### Density of states near the Fermi level and Fermi velocity of crystals of two elements

r2SCAN+rVV10 calculations in VASP 6.6.1 supply the density of states near the Fermi level and Fermi velocity for the 8 crystals of two elements of this table. Relaxation of the crystal structures was done first, with r2SCAN+D3(BJ).

\begin{tabular}{lrr}
\hline
crystal & DOS within 0.2 eV of the Fermi level (states/eV per atom) & mean Fermi velocity (×10⁵ m/s) \\
\hline
PtSe2 (CdI2 type) & 0.16 & 3.5 \\
WGe2 (I4/mmm) & 0.20 & 4.7 \\
AuCl (I4/mmm) & 0.30 & 6.0 \\
PdBi2 (I4/mmm) & 0.41 & 8.7 \\
AsS (NiAs type) & 0.43 & 9.4 \\
NbS2 (CdI2 type) & 0.60 & 4.5 \\
CuSe (P4/nmm) & 0.66 & 4.6 \\
TaSe2 (R3m) & 0.75 & 2.8 \\
\hline
\end{tabular}

Sorting the table by Fermi velocity leaves the density of states near the Fermi level without a clear pattern.